### Elastic constant C44, shear modulus, volume per atom and transverse speed of sound of crystals of two elements

We have now calculated the elastic constant C44, shear modulus, volume per atom and transverse speed of sound for 8 crystals of two elements, using SevenNet-l3i5 in SevenNet 0.13.0, and the results are collected in the table.

| crystal | C44 (GPa) | shear modulus (GPa) | volume per atom (Å³) | transverse speed of sound (km/s) |
|---|---|---|---|---|
| V2C (CdI2 type) | 67 | 75 | 10.964 | 3.62 |
| GaPt3 (Cu3Au type) | 68 | 61 | 15.357 | 1.85 |
| BAs (zinc blende) | 68 | 58 | 13.998 | 3.39 |
| VMn (CsCl type) | 50 | 49 | 11.884 | 2.57 |
| VZn3 (Cu3Au type) | 73 | 44 | 14.074 | 2.46 |
| AlP (zinc blende) | 57 | 42 | 20.798 | 4.24 |
| LuAu (CsCl type) | 27 | 21 | 22.056 | 1.23 |
| CuBr (wurtzite) | 9 | 10 | 23.111 | 1.37 |

The volume per atom is largest for CuBr and smallest for V2C, with values of 23.111 Å³ and 10.964 Å³. On the whole, the shear modulus goes down as the volume per atom goes up, although some crystals may not fit the trend. GaPt3 and VMn go against this. The volume per atom of GaPt3 is larger (15.357 Å³ versus 11.884 Å³), but its shear modulus, 61 GPa, is higher than the 49 GPa of VMn. If we take only the 3 crystals that contain vanadium, their mean volume per atom is 12.307 Å³, while the rest of the table averages 19.064 Å³.